The following table holds the volume per atom, Poisson's ratio and Young's modulus of 8 crystals of space group R-3m. All values come from calculations with PET-OMat-S in UPET.

| crystal | volume per atom (Å³) | Poisson's ratio | Young's modulus (GPa) |
|---|---|---|---|
| K2PbBi3 | 36.9 | 0.374 | 19.67 |
| Li5Zr2 | 19.3 | 0.298 | 32.51 |
| GdMg2Pt9 | 18.0 | 0.425 | 73.85 |
| Zr2VZn3 | 17.0 | 0.325 | 101.98 |
| Cu3Pt2 | 13.6 | 0.333 | 181.54 |
| CoNi2Pt | 12.3 | 0.300 | 253.95 |
| ZrNb6N7 | 11.2 | 0.345 | 243.05 |
| TiNb6N7 | 10.8 | 0.365 | 222.59 |

The volume per atom spans from 10.8 Å³ for TiNb6N7 to 36.9 Å³ for K2PbBi3. Sorting by Young's modulus, we find that the volume per atom mostly falls as the Young's modulus rises. A comparison of CoNi2Pt and TiNb6N7 runs against this tendency. CoNi2Pt has the higher Young's modulus of the two (253.95 GPa against 222.59 GPa), while its volume per atom (12.3 Å³) is larger than that of TiNb6N7 (10.8 Å³).